Point defects in crystals that contain oxygen: gap between filled and empty levels and maximum atomic spin moment

Using SCAN in VASP, we calculated the gap between filled and empty levels and maximum atomic spin moment of 9 point defects in crystals that contain oxygen, and the results are listed below. Structure relaxation was done separately, with PBE, ahead of the calculations reported here.

| crystal | crystal structure | defect | gap between filled and empty levels (eV) | max. spin moment of an atom (μB) |
|---|---|---|---|---|
| V2Mn2O7 | C2/m | O vacancy (2-fold site), cell of 32 atoms | 0.089 | 4.37 |
| NaCrO2 | C2/m | Cd-doped, cell of 32 atoms | 0.233 | 2.94 |
| ZnCoO3 | R-3 | Co-on-Zn antisite, cell of 40 atoms | 0.000 | 2.92 |
| Li6MoGeO8 | P2 | Mo-on-Li antisite (site 5 of 6), cell of 32 atoms | 0.790 | 1.13 |
| SiO2 | P4_12_12 | Si vacancy, cell of 23 atoms | 0.805 | 0.82 |
| LuBi2ClO4 | P4/mmm | 25% Ti | 0.736 | 0.76 |
| Mg4NbAlO8 | I-4 | H interstitial, cell of 29 atoms | 0.463 | 0.68 |
| GeSn3O8 | Immm | far pair of P dopants, cell of 24 atoms | 0.000 | 0.41 |
| Zr3HfO8 | I-42m | 16.7% Bi | 0.272 | 0.19 |

Knowing the maximum atomic spin moment of a crystal in this set tells you little about its gap between filled and empty levels. The table spans maximum atomic spin moment values from 0.19 μB for Zr3HfO8 with 16.7% Bi up to 4.37 μB for the O vacancy in V2Mn2O7.